# Volume per atom, density and formation energy computed for crystals of space group P-6m2 that contain selenium

The table lists the volume per atom, density and formation energy of 17 crystals of space group P-6m2 that contain selenium. All values were calculated with rev-vdW-DF2 in VASP.

| crystal | volume per atom (Å³) | density (g/cm³) | formation energy (eV/atom) |
|---|---|---|---|
| TiWSe4 | 21.192 | 7.15 | −0.77 |
| MgGeTeSe | 34.094 | 3.70 | −0.41 |
| NbMoSe4 | 21.183 | 6.59 | −0.77 |
| TaWSe2S2 | 19.917 | 8.15 | −0.88 |
| BePbSeS | 24.616 | 5.52 | −0.48 |
| Sn2Te3Se | 29.843 | 6.48 | −0.08 |
| ZnSnTeSe | 34.128 | 4.75 | −0.19 |
| NbWSe2S2 | 19.843 | 6.96 | −0.89 |
| TiReSe2S2 | 19.820 | 6.37 | −0.70 |
| NbWMo2Se8 | 20.856 | 7.30 | −0.69 |
| TiWTe2Se2 | 23.447 | 7.61 | −0.50 |
| WSnSe2S2 | 21.424 | 6.78 | −0.35 |
| TaWTe2Se2 | 23.648 | 9.10 | −0.43 |
| NbVTe2Se2 | 23.430 | 6.58 | −0.58 |
| WTeSe | 22.916 | 9.43 | −0.27 |
| MgPbSe2 | 33.329 | 4.85 | −0.64 |
| TaWMo2Se8 | 20.908 | 7.87 | −0.67 |

In most cases, a higher formation energy goes with a larger volume per atom. WSnSe2S2 runs against this tendency when compared with MgPbSe2. Its formation energy is higher, with −0.35 eV/atom as opposed to −0.64 eV/atom. Its volume per atom, however, is smaller, with 21.424 Å³ as opposed to 33.329 Å³. Another exception involves WTeSe and BePbSeS. Here WTeSe has a higher formation energy, −0.27 eV/atom versus −0.48 eV/atom. Its volume per atom of 22.916 Å³ is still smaller than the 24.616 Å³ of BePbSeS.

Calculations of this kind do not show whether all of these crystals can be made. Some of them exist only on paper.